### Crystals that contain silicon: mean nearest-neighbour distance, density and effective electron mass

This table gives calculated values of mean nearest-neighbour distance, density and effective electron mass for 7 crystals that contain silicon. The calculations were done with r2SCAN+D3(BJ)-ATM in the unnamed code.

```
crystal               mean nearest-neighbour distance (Å)  density (g/cm³)  electron mass (mₑ)
Zn3CdSiSnO8 (R3m)                                  1.8858             6.22               0.259
MgSiO3 (C2/m)                                      1.6934             3.37               0.440
TiSiC2 (R3m)                                       1.9251             3.57               0.715
SiH9C3Cl (P2_1/m)                                  1.2183             1.17               0.538
KSi2BO6 (P2_12_12_1)                               1.6458             2.78               0.520
Mg3CdSiSnO8 (R3m)                                  1.8815             4.97               0.326
LiSiNO (Pca2_1)                                    1.7076             2.80               0.504
```

The density and the mean nearest-neighbour distance tend to rise together in this table, although not without exception. Not every pair follows this. The mean nearest-neighbour distance of Zn3CdSiSnO8 (1.8858 Å) is smaller than that of TiSiC2 (1.9251 Å), even though Zn3CdSiSnO8 has a higher density, 6.22 g/cm³ against 3.57 g/cm³. Of the crystals in the table, Zn3CdSiSnO8 has the highest density, at 6.22 g/cm³, and SiH9C3Cl has the lowest, at 1.17 g/cm³.